### A survey of point defects in crystals that contain germanium by calculated maximum gap near the Fermi level and defect formation energy

For 16 point defects in crystals that contain germanium, the maximum gap near the Fermi level and defect formation energy listed here were calculated with rVV10, using the unnamed code.

| crystal | crystal structure | defect | max. gap near the Fermi level (eV) | defect formation energy (eV) |
|---|---|---|---|---|
| GeBi3SbSe7 | P3m1 | Sb-on-Se antisite (site 5 of 7), cell of 36 atoms | 0.22 | 1.6 |
| Ge3As2P | C2/m | Li interstitial, cell of 37 atoms | 0.22 | -0.5 |
| GeSb2Te2Se2 | R3m | H interstitial, cell of 29 atoms | 0.27 | 0.8 |
| Ge3SnTeSe3 | Pm | Sn-on-Ge antisite (site 2 of 3), cell of 32 atoms | 0.30 | -0.3 |
| Ge4TeSeS2 | Pm | Ge vacancy (next to 1 S and 2 Se), cell of 31 atoms | 0.31 | 1.5 |
| Ge4Se3S | Pm | Ge-on-S antisite, cell of 32 atoms | 0.32 | 2.4 |
| ScGe2SbTe5 | P3m1 | Sc vacancy, cell of 35 atoms | 0.33 | 4.1 |
| GeBi2Te4 | R-3m | Bi-on-Ge antisite, cell of 28 atoms | 0.37 | 0.3 |
| Ge3SnSe3S | Pm | Se vacancy (site 3 of 3), cell of 31 atoms | 0.40 | 2.2 |
| GeBiSbTe4 | R-3m | O interstitial, cell of 43 atoms | 0.46 | -0.9 |
| Ge8Te3Se3S2 | Pm | Te interstitial, cell of 33 atoms | 0.53 | 2.0 |
| Ge7SnSe7S | Pm | Se vacancy (site 4 of 7), cell of 31 atoms | 0.56 | 1.5 |
| Ge4SnTe4Se | R3m | Ge vacancy (site 4 of 4), cell of 29 atoms | 0.79 | 0.9 |
| Ge3SnSe2S2 | Pm | Sn-on-Ge antisite (site 4 of 4), cell of 32 atoms | 0.91 | -0.3 |
| GeSe | Pnma | Ge vacancy, +2% biaxial strain in the (100) plane, cell of 31 atoms | 1.06 | 1.2 |
| GeSnO2 | P4/nmm | Sn vacancy, cell of 31 atoms | 1.34 | 3.3 |

The defect formation energy ranges from -0.9 eV for the O interstitial in GeBiSbTe4 to 4.1 eV for the Sc vacancy in ScGe2SbTe5. In this table the defect formation energy and the maximum gap near the Fermi level show no clear relation. Defect energies refer to neutral defects, with atoms exchanged with the pure elements.